## Minimum direct gaps calculated for crystals that contain magnesium

Listed here are 18 crystals that contain magnesium together with their minimum direct gaps, which were obtained from MS2 calculations in VASP. Prior to computing the properties, each structure was relaxed with r2SCAN. The column of mean atomic masses is derived from the formulas rather than computed.

```json
[
  {"crystal": "MgIn2Se4 (I-42m)", "mean atomic mass (u)": 81.40, "minimum direct gap (eV)": 1.5},
  {"crystal": "MgTe (P6_422)", "mean atomic mass (u)": 75.95, "minimum direct gap (eV)": 2.4},
  {"crystal": "MgGa2Se4 (I-42m)", "mean atomic mass (u)": 68.52, "minimum direct gap (eV)": 1.7},
  {"crystal": "Mg6Te4SeS (C222)", "mean atomic mass (u)": 63.94, "minimum direct gap (eV)": 2.7},
  {"crystal": "MgCdSeS (P3m1)", "mean atomic mass (u)": 61.94, "minimum direct gap (eV)": 1.8},
  {"crystal": "MgAl2Se4 (I-42m)", "mean atomic mass (u)": 56.31, "minimum direct gap (eV)": 2.8},
  {"crystal": "Mg2ZnSe2S (Cmc2_1)", "mean atomic mass (u)": 50.67, "minimum direct gap (eV)": 3.1},
  {"crystal": "Ba2MgMoO6 (Fm-3m)", "mean atomic mass (u)": 49.09, "minimum direct gap (eV)": 2.4},
  {"crystal": "LaYMgO4 (Aem2)", "mean atomic mass (u)": 45.16, "minimum direct gap (eV)": 4.1},
  {"crystal": "MgSb2O6 (P4_2/mnm)", "mean atomic mass (u)": 40.42, "minimum direct gap (eV)": 1.8},
  {"crystal": "Mg2SeS (P3m1)", "mean atomic mass (u)": 39.91, "minimum direct gap (eV)": 3.4},
  {"crystal": "LaMgScO4 (Aem2)", "mean atomic mass (u)": 38.88, "minimum direct gap (eV)": 3.9},
  {"crystal": "MgZnS2 (Cm)", "mean atomic mass (u)": 38.45, "minimum direct gap (eV)": 3.3},
  {"crystal": "Mg2GeSnO6 (R3)", "mean atomic mass (u)": 33.59, "minimum direct gap (eV)": 3.8},
  {"crystal": "Mg6ZnO7 (R-3m)", "mean atomic mass (u)": 23.09, "minimum direct gap (eV)": 3.8},
  {"crystal": "MgO (wurtzite)", "mean atomic mass (u)": 20.15, "minimum direct gap (eV)": 3.8},
  {"crystal": "MgO (zinc blende)", "mean atomic mass (u)": 20.15, "minimum direct gap (eV)": 3.9},
  {"crystal": "MgSO4 (Cmcm)", "mean atomic mass (u)": 20.06, "minimum direct gap (eV)": 6.5}
]
```

With 6.5 eV, MgSO4 shows the largest minimum direct gap in the table, while the smallest minimum direct gap, 1.5 eV, belongs to MgIn2Se4. There is a general tendency for the minimum direct gap to be smaller where the mean atomic mass is higher. An exception is MgAl2Se4: its mean atomic mass (56.31 u) is higher than that of MgSb2O6 (40.42 u), yet its minimum direct gap, 2.8 eV, is larger than that of MgSb2O6 (1.8 eV). A further counterexample is given by LaYMgO4 relative to MgZnS2. Here the higher mean atomic mass belongs to LaYMgO4 (45.16 u vs. 38.45 u), and yet LaYMgO4 has a larger minimum direct gap, 4.1 eV as opposed to 3.3 eV. A similar mean atomic mass does not guarantee a similar minimum direct gap: MgO (zinc blende) and MgSO4 have 20.15 u and 20.06 u, respectively, but 3.9 eV and 6.5 eV. Averaged over the 9 entries that contain oxygen, the minimum direct gap is 3.8 eV, whereas the remaining crystals average 2.5 eV. The series MgAl2Se4 2.8 eV, MgGa2Se4 1.7 eV, MgIn2Se4 1.5 eV shows a steady fall of the minimum direct gap as one element is exchanged for those below it in its group.